# Crystals of space group Amm2 that contain carbon, calculated lattice parameter a and density of states near the Fermi level

Calculated lattice parameter a and density of states near the Fermi level of 14 crystals of space group Amm2 that contain carbon (LDA, SIESTA).

```
crystal     a (Å)  DOS within 0.2 eV of the Fermi level (states/eV per atom)
VW2CN2      2.766                                                       0.33
Ta3CN2      2.889                                                       0.22
Ge7C        3.813                                                       0.13
W2MoSiC2    2.806                                                       0.42
V6BC3       2.940                                                       0.49
CrW2CN2     2.755                                                       0.43
Ta2Nb3C2N3  2.840                                                       0.47
In2W2PC     3.003                                                       0.51
Nb3CN2      2.892                                                       0.26
V3CN2       2.661                                                       0.29
Ti6BC3      3.075                                                       0.75
TaW2CN2     2.832                                                       0.32
Ta2VCN2     2.860                                                       0.20
Mo6BC3      2.942                                                       0.55
```

- Ge7C has the largest lattice parameter a (3.813 Å), V3CN2 the smallest lattice parameter a (2.661 Å).
- These entries show no clear dependence of the density of states near the Fermi level on the lattice parameter a.
- For Ta2Nb3C2N3 the lattice parameter a is 2.840 Å and the density of states near the Fermi level 0.47 states/eV per atom, for Ta2VCN2 they are 2.860 Å and 0.20 states/eV per atom. Similar lattice parameter a, clearly different density of states near the Fermi level.